Maximum atomic spin moment and gap between filled and empty levels for a set of gold-doped crystals

In the table below are the maximum atomic spin moment and gap between filled and empty levels of 17 gold-doped crystals. These values were not taken from elsewhere but calculated by us with PBEsol in the unnamed plane-wave code.

```
crystal	crystal structure	defect	max. spin moment of an atom (μB)	gap between filled and empty levels (eV)
GaN	wurtzite	Au-doped, cell of 36 atoms	0.475	0.00
MgCN2	P6_3/mmc	Au-doped, cell of 72 atoms	0.383	0.21
ZnO	wurtzite	Au-doped, cell of 36 atoms	0.231	0.00
MgHgS2	Cm	Au-doped, cell of 32 atoms	0.219	0.00
CdPtF6	R-3	Au-doped, cell of 32 atoms	0.437	0.00
ZnAlGaO4	Imma	Au-doped, cell of 28 atoms	0.378	0.00
ZrO2	P2_1/c	Au-doped, cell of 24 atoms	0.331	0.31
MgTiGeO5	Amm2	Au-doped, cell of 48 atoms	0.378	0.30
SiO2	rutile	Au-doped, cell of 48 atoms	0.436	0.46
Ge3N4	P6_3/m	Au-doped, cell of 42 atoms	0.234	0.29
CoSi	P2_13	Au-doped, cell of 32 atoms	0.110	0.00
BeO	P4_2/mnm	Au-doped, cell of 64 atoms	0.418	0.18
MgIn4HgS8	F-43m	Au-doped, cell of 56 atoms	0.160	0.00
Mg5ZnO6	Amm2	Au-doped, cell of 48 atoms	0.379	0.36
MgGeO3	R-3	Au-doped, cell of 40 atoms	0.472	0.00
In2O3	R-3c	Au-doped, cell of 30 atoms	0.809	0.00
TiO2	I4_1/amd	Au-doped, cell of 30 atoms	0.354	0.32
```

Of all the entries, Au-doped In2O3 shows the largest maximum atomic spin moment, namely 0.809 μB, and Au-doped CoSi the smallest, namely 0.110 μB. We see no clear relation between the maximum atomic spin moment and the gap between filled and empty levels in this table. The gap between filled and empty levels of Au-doped ZnO and of Au-doped Ge3N4 differs clearly (0.00 eV and 0.29 eV) even though their maximum atomic spin moment is nearly identical (0.231 μB and 0.234 μB).